Point defects in crystals that contain chromium: calculated outward shift of the neighbours and maximum shift of a host atom

All entries in the table below, the outward shift of the neighbours and maximum shift of a host atom of 15 point defects in crystals that contain chromium, are results of calculations with MACE-MPA-0 performed in MACE.

| crystal | crystal structure | defect | mean outward shift of neighbours (Å) | max. shift of a host atom (Å) |
|---|---|---|---|---|
| LiCrSi2O6 | C2/c | Si-on-Cr antisite, cell of 40 atoms | −0.180 | 0.2 |
| Cr3Pt | Pm-3n | Pt vacancy, cell of 31 atoms | −0.089 | 0.1 |
| CrAl | P4/nmm | Cr vacancy, cell of 31 atoms | −0.037 | 0.1 |
| Nb2Cr2CN | P2_1/m | Cr vacancy (next to 1 C), cell of 23 atoms | −0.035 | 0.0 |
| Cr3Fe3Ge2 | P-6m2 | Cr vacancy, cell of 23 atoms | −0.023 | 0.1 |
| CrW3C2N2 | Fmm2 | W vacancy (next to 4 C and 2 N), −2.4% biaxial strain in the (001) plane, cell of 23 atoms | −0.005 | 0.2 |
| TiCrC2 | R-3m | Ti vacancy, cell of 27 atoms | 0.004 | 0.1 |
| NbCr2 | cubic Laves | Cr vacancy, cell of 23 atoms | 0.017 | 0.0 |
| CaCrF4 | I4/mcm | F vacancy, cell of 23 atoms | 0.025 | 0.2 |
| CrMoN2 | P6_3/mmc | Cr vacancy, cell of 31 atoms | 0.047 | 0.1 |
| Cr2CdSe4 | spinel | Cr vacancy, cell of 27 atoms | 0.072 | 0.1 |
| Zr4CrN5 | Immm | Zr vacancy (site 2 of 2), cell of 29 atoms | 0.074 | 0.2 |
| MnCr2O4 | spinel | Mn vacancy, cell of 27 atoms | 0.080 | 0.1 |
| HfTiCrN3 | Imm2 | Cr vacancy, cell of 29 atoms | 0.104 | 0.1 |
| MgMnCr4Se8 | F-43m | Se vacancy (next to 3 Cr and 1 Mn), cell of 27 atoms | 0.181 | 0.3 |

No clear connection between the maximum shift of a host atom and the outward shift of the neighbours emerges from these data. In this set, no crystal exceeds the Se vacancy in MgMnCr4Se8 in outward shift of the neighbours (0.181 Å), and none falls below the Si-on-Cr antisite in LiCrSi2O6 (−0.180 Å).